## Band gap and density, calculated for crystals of space group Cmce

The table gives band gap and density for 6 crystals of space group Cmce, calculated with PBE in the unnamed plane-wave code. The mean atomic mass column follows directly from each formula.

```
crystal,band gap (eV),mean atomic mass (u),density (g/cm³)
Pb,0.0,207.2,9.1
In,0.0,114.8,6.3
HgH,0.0,100.8,9.1
N,7.6,14.0,0.8
C,2.8,12.0,3.3
H,9.3,1.0,0.1
```

Band gap and density tend to move in opposite directions in this table.

Measured band gaps are usually larger than those calculated with PBE. Calculated with PBE, volumes usually exceed measured ones slightly, so densities are slightly underestimated.